## Mean nearest-neighbour distance and density of crystals that contain oxygen

We used SevenNet with SevenNet-l3i5 to calculate the mean nearest-neighbour distance and density of 9 crystals that contain oxygen. The table shows the values. The mean atomic mass needs no calculation. It follows from the formula.

| crystal | mean nearest-neighbour distance (Å) | mean atomic mass (u) | density (g/cm³) |
|---|---|---|---|
| Ba2SrSn4PbO12 (I4/mmm) | 2.241 | 61.8 | 7.16 |
| SiO2 (I4/mmm) | 1.616 | 20.0 | 1.87 |
| InCuO3 (R3m) | 1.959 | 45.3 | 6.42 |
| MgZn2O3 (C2) | 1.995 | 33.8 | 4.55 |
| BaZrO3 (I4/mcm) | 2.288 | 55.3 | 5.96 |
| LiInSi2O6 (C2/c) | 1.722 | 27.4 | 3.87 |
| TiVO3 (R3c) | 1.935 | 29.4 | 4.51 |
| Ba2ZrO4 (I4/mmm) | 2.283 | 61.4 | 5.81 |
| TaVO4 (Cmmm) | 2.003 | 49.3 | 7.10 |

The mean atomic mass tends to be higher in crystals whose mean nearest-neighbour distance is larger. Compare BaZrO3 and Ba2SrSn4PbO12. The mean nearest-neighbour distance is 2.288 Å for BaZrO3 and 2.241 Å for Ba2SrSn4PbO12. The mean atomic mass of BaZrO3, 55.3 u, is nevertheless lower than that of Ba2SrSn4PbO12, 61.8 u. The mean nearest-neighbour distance ranges from 1.616 Å for SiO2 to 2.288 Å for BaZrO3.